# Crystals that contain carbon: computed density, formation energy and volume per atom

The following density, formation energy and volume per atom of 12 crystals that contain carbon were calculated with VASP at the rev-vdW-DF2 level. Unlike the other columns, the mean atomic mass follows directly from the formula.

```json
[
  {"crystal": "HfSnPbC", "structure": "R3m", "mean atomic mass (u)": 129.10, "density (g/cm³)": 9.216, "formation energy (eV/atom)": 0.2088, "volume per atom (Å³)": 23.26},
  {"crystal": "Pb2Te5SeC", "structure": "P3m1", "mean atomic mass (u)": 127.04, "density (g/cm³)": 7.352, "formation energy (eV/atom)": 0.3752, "volume per atom (Å³)": 28.69},
  {"crystal": "MoSnPbC", "structure": "P3m1", "mean atomic mass (u)": 108.47, "density (g/cm³)": 8.659, "formation energy (eV/atom)": 0.7810, "volume per atom (Å³)": 20.80},
  {"crystal": "HfSiSnC", "structure": "R3m", "mean atomic mass (u)": 84.32, "density (g/cm³)": 7.908, "formation energy (eV/atom)": 0.2507, "volume per atom (Å³)": 17.71},
  {"crystal": "GePb6C5", "structure": "P3m1", "mean atomic mass (u)": 114.66, "density (g/cm³)": 9.112, "formation energy (eV/atom)": 1.3206, "volume per atom (Å³)": 20.89},
  {"crystal": "NbSi4Ge4C", "structure": "R3m", "mean atomic mass (u)": 50.78, "density (g/cm³)": 4.319, "formation energy (eV/atom)": 0.3446, "volume per atom (Å³)": 19.52},
  {"crystal": "Zr3CN2", "structure": "I4/mmm", "mean atomic mass (u)": 52.28, "density (g/cm³)": 7.047, "formation energy (eV/atom)": -1.6724, "volume per atom (Å³)": 12.32},
  {"crystal": "Si5SnPbC5", "structure": "P3m1", "mean atomic mass (u)": 43.87, "density (g/cm³)": 5.349, "formation energy (eV/atom)": -0.1021, "volume per atom (Å³)": 13.62},
  {"crystal": "CO2", "structure": "P4_2/mnm", "mean atomic mass (u)": 14.67, "density (g/cm³)": 1.713, "formation energy (eV/atom)": -1.3750, "volume per atom (Å³)": 14.22},
  {"crystal": "Ti2Si3Sn2C3", "structure": "P3m1", "mean atomic mass (u)": 45.34, "density (g/cm³)": 4.875, "formation energy (eV/atom)": 0.3184, "volume per atom (Å³)": 15.44},
  {"crystal": "HfGeSnC", "structure": "P3m1", "mean atomic mass (u)": 95.46, "density (g/cm³)": 7.941, "formation energy (eV/atom)": 0.4029, "volume per atom (Å³)": 19.96},
  {"crystal": "Pb3C5", "structure": "Cm", "mean atomic mass (u)": 85.21, "density (g/cm³)": 7.578, "formation energy (eV/atom)": 1.3059, "volume per atom (Å³)": 18.67}
]
```

- The density ranges from 1.713 g/cm³ for CO2 to 9.216 g/cm³ for HfSnPbC.
- As a rule, though not strictly, mean atomic masses and densities rise together in this table.
- The tendency does not hold for Pb2Te5SeC and HfGeSnC. With a higher mean atomic mass (127.04 u against 95.46 u), Pb2Te5SeC still has a lower density (7.352 g/cm³ against 7.941 g/cm³).
- Despite heavier atoms, Pb2Te5SeC has the lower density. The reason is the volume per atom: 28.69 Å³ for Pb2Te5SeC against 19.96 Å³ for HfGeSnC. Density is the mean atomic mass divided by that volume.
- The 6 crystals that contain lead have a mean density of 7.878 g/cm³, the others one of 5.634 g/cm³.